# Volume per atom and density of crystals of space group P6/mmm

This table collects calculated values for 8 crystals of space group P6/mmm. The properties shown are volume per atom and density, and every value comes from PBE calculations in the unnamed code.

```
crystal,volume per atom (Å³),density (g/cm³)
WSi4B,13.27,6.403
Sc2ZrN3,13.28,4.650
Ta2PbO3,18.88,9.046
Ga3BSb2,21.08,6.086
HgSe2,25.35,7.828
TiGe2As2,28.20,4.040
Sc2SbAs,28.35,4.197
Lu3Pb3As2,38.49,6.991
```

The volume per atom spans a range from 13.27 Å³ for WSi4B up to 38.49 Å³ for Lu3Pb3As2. These are the smallest and largest values in the table. In this table, the volume per atom and the density do not seem to be related in any clear way. Density can be written as the mean atomic mass divided by the volume per atom. When we use u for the mass and Å³ for the volume, the factor 1.6605 turns this ratio into g/cm³.